Crystals of four elements: calculated minimum optical phonon frequency and Young's modulus

For 11 crystals of four elements, the minimum optical phonon frequency and Young's modulus given below were calculated with PET-OMAD-S using UPET.

| crystal | structure | min. optical phonon at Γ (cm⁻¹) | Young's modulus (GPa) |
|---|---|---|---|
| Tl2CdSnSb4 | Cm | 25.5 | 44 |
| Sc2AlIn2N5 | R3m | 91.6 | 299 |
| MgCdHgS3 | P3m1 | 27.5 | 42 |
| Hf4Ti2C3N3 | Pm | 112.7 | 413 |
| GaIn4As3N8 | P3m1 | 33.7 | 72 |
| Na2Zn2SiSe | P4mm | 34.7 | 32 |
| Cd6Te2SeS3 | P3m1 | 21.0 | 41 |
| GaB3As2N2 | P3m1 | 104.6 | 175 |
| TiCuRuW | P4mm | 159.7 | 202 |
| Ge2SnPb2C | I-4m2 | 33.3 | 55 |
| NbW2Si4Ge2 | C2/m | 148.5 | 337 |

The minimum optical phonon frequency ranges from 21.0 cm⁻¹ for Cd6Te2SeS3 to 159.7 cm⁻¹ for TiCuRuW. A higher Young's modulus tends to go with a higher minimum optical phonon frequency in this table. Tl2CdSnSb4 and Na2Zn2SiSe go against this tendency: Tl2CdSnSb4 has the higher Young's modulus (44 GPa against 32 GPa), yet its minimum optical phonon frequency, 25.5 cm⁻¹, is lower than that of Na2Zn2SiSe, 34.7 cm⁻¹. The 3 crystals that contain cadmium have a mean minimum optical phonon frequency of 24.7 cm⁻¹, the others one of 89.8 cm⁻¹.